Crystals that contain tin compared by minimum direct gaps

We calculated the minimum direct gaps of 10 crystals that contain tin with PW91, running the calculations in VASP 6.6.1. The table gathers the results. The geometry of each crystal comes from an earlier relaxation with PBE, a separate method. Unlike the other values, the mean atomic mass is simply worked out from the formula of each crystal.

| crystal | structure | mean atomic mass (u) | minimum direct gap (eV) |
|---|---|---|---|
| SnPb2Se2S | P3m1 | 120.52 | 0.173 |
| SnPbO2 | R3m | 89.48 | 1.321 |
| K2SnBr6 | P4/mnc | 75.15 | 1.563 |
| K2SnBr6 | Fm-3m | 75.15 | 1.211 |
| WSnO5 | I4mm | 54.65 | 2.089 |
| Ge3Sn3N8 | Cc | 49.01 | 1.005 |
| SnSiO4 | Cmmm | 35.13 | 1.854 |
| Ca2TiSnO6 | P4/mmm | 34.27 | 2.433 |
| Si4SnC5 | R3m | 29.11 | 2.586 |
| Si2SnCO8 | C2 | 26.24 | 2.956 |

Sort the rows by minimum direct gap and the mean atomic mass mostly drops as you go, so a larger minimum direct gap usually means a lower mean atomic mass. The trend breaks for K2SnBr6 (P4/mnc) and Ge3Sn3N8: K2SnBr6 (P4/mnc) has a larger minimum direct gap (1.563 eV, against 1.005 eV for Ge3Sn3N8), but the mean atomic mass of K2SnBr6 (P4/mnc) is higher, at 75.15 u against 49.01 u.